## A look at surface energy and density of states near the Fermi level in films that contain aluminium

Calculations with PBEsol in the unnamed code give the surface energy and density of states near the Fermi level of 11 films that contain aluminium, collected in the table below.

```json
[
  {"crystal": "TiAl2Ag(110)", "crystal structure": "P4/mmm", "film": "10.2 Å", "surface energy (J/m²)": 1.520, "DOS within 0.2 eV of the Fermi level (states/eV per atom)": 0.65},
  {"crystal": "Zn2Al7(10-10)", "crystal structure": "P-31m", "film": "12.7 Å", "surface energy (J/m²)": 1.076, "DOS within 0.2 eV of the Fermi level (states/eV per atom)": 0.45},
  {"crystal": "MnAlCo2(110)", "crystal structure": "Heusler", "film": "8.0 Å", "surface energy (J/m²)": 2.733, "DOS within 0.2 eV of the Fermi level (states/eV per atom)": 0.95},
  {"crystal": "AlFe3(111)", "crystal structure": "Cu3Au type", "film": "6.2 Å", "surface energy (J/m²)": 2.378, "DOS within 0.2 eV of the Fermi level (states/eV per atom)": 1.19},
  {"crystal": "ThLuAl6(11-20)", "crystal structure": "P-6m2", "film": "12.6 Å", "surface energy (J/m²)": 1.478, "DOS within 0.2 eV of the Fermi level (states/eV per atom)": 0.48},
  {"crystal": "Sc2AlSi2(100)", "crystal structure": "P4/mbm", "film": "19.6 Å", "surface energy (J/m²)": 1.652, "DOS within 0.2 eV of the Fermi level (states/eV per atom)": 0.46},
  {"crystal": "AlBP2(100)", "crystal structure": "C2/m", "film": "5.9 Å", "surface energy (J/m²)": 0.723, "DOS within 0.2 eV of the Fermi level (states/eV per atom)": 0.23},
  {"crystal": "Al2GaCo3(110)", "crystal structure": "P4/mmm", "film": "6.0 Å", "surface energy (J/m²)": 2.228, "DOS within 0.2 eV of the Fermi level (states/eV per atom)": 0.93},
  {"crystal": "TiNbAl2Ru4(11-20)", "crystal structure": "R-3m", "film": "6.4 Å", "surface energy (J/m²)": 2.729, "DOS within 0.2 eV of the Fermi level (states/eV per atom)": 0.67},
  {"crystal": "Al4GaCo5(110)", "crystal structure": "P4/mmm", "film": "6.0 Å", "surface energy (J/m²)": 2.317, "DOS within 0.2 eV of the Fermi level (states/eV per atom)": 0.91},
  {"crystal": "AlNiCu2(110)", "crystal structure": "F-43m", "film": "6.0 Å", "surface energy (J/m²)": 1.822, "DOS within 0.2 eV of the Fermi level (states/eV per atom)": 0.49}
]
```

As a rule, surface energy and density of states near the Fermi level rise together in this table. TiNbAl2Ru4(11-20) and Al2GaCo3(110) go against this tendency. TiNbAl2Ru4(11-20) has the higher surface energy (2.729 J/m² against 2.228 J/m²), yet its density of states near the Fermi level is lower than that of Al2GaCo3(110): 0.67 states/eV per atom compared with 0.93 states/eV per atom. On average, the density of states near the Fermi level comes to 0.93 states/eV per atom for the 3 crystals that contain cobalt, and to 0.58 states/eV per atom for the rest.